## Data brief: minimum direct gaps of crystals of space group P3m1

Calculated values of minimum direct gaps are given for 11 crystals of space group P3m1. The calculations used LDA in Elk 10.4.9. Structures come from an earlier relaxation with r2SCAN+D3(BJ). Mean atomic masses are taken from the formulae, not from the calculations.

| crystal | minimum direct gap (eV) | mean atomic mass (u) |
|---|---|---|
| W2TeSeS2 | 1.283 | 106.40 |
| W2Se3S | 1.222 | 106.11 |
| GaIn3Se4 | 0.172 | 91.26 |
| Ga2TeSe | 0.289 | 86.50 |
| WMoSe2S2 | 1.396 | 83.64 |
| Mo2Se3S | 1.126 | 76.81 |
| PtSnS4 | 1.443 | 73.67 |
| ZrSnSe2S2 | 1.128 | 72.00 |
| Mo2TeS3 | 0.887 | 69.28 |
| ZrSeS | 1.163 | 67.42 |
| Al2TeSe | 1.183 | 65.13 |

PtSnS4 has the largest minimum direct gap (1.443 eV), while GaIn3Se4 has the smallest minimum direct gap (0.172 eV). The data show no evident relation between the mean atomic mass and the minimum direct gap. Of the entries, 8 contain sulfur. Their mean minimum direct gap is 1.206 eV, compared with 0.548 eV for the others.